## Computed lattice parameter c, Young's modulus and transverse speed of sound for a set of crystals of the NiAs type

Below are 10 crystals of the NiAs type with their lattice parameter c, Young's modulus and transverse speed of sound. Every value comes from a PET-MAD-S 1.6 calculation in UPET 0.3.1.

| crystal | c (Å) | Young's modulus (GPa) | transverse speed of sound (km/s) |
|---|---|---|---|
| SiC | 4.759 | 458.12 | 6.9 |
| NbC | 5.529 | 382.55 | 4.4 |
| YN | 5.981 | 222.71 | 4.0 |
| AlAs | 5.998 | 77.80 | 2.5 |
| GaAs | 6.384 | 39.94 | 1.5 |
| NbS | 6.682 | 228.41 | 3.7 |
| InAs | 6.806 | 39.54 | 1.4 |
| GeSn | 6.889 | 23.92 | 1.1 |
| NaBr | 7.466 | 25.57 | 1.8 |
| ThBi | 7.736 | 67.50 | 1.6 |

In general, the transverse speed of sound is higher where the Young's modulus is higher, though not in every case. Compare GaAs with NaBr: a higher Young's modulus for GaAs (39.94 GPa against 25.57 GPa) comes with a lower transverse speed of sound (1.5 km/s against 1.8 km/s). In the series AlAs 77.80 GPa, GaAs 39.94 GPa, InAs 39.54 GPa, only one element changes, moving down its group, and each step lowers the Young's modulus.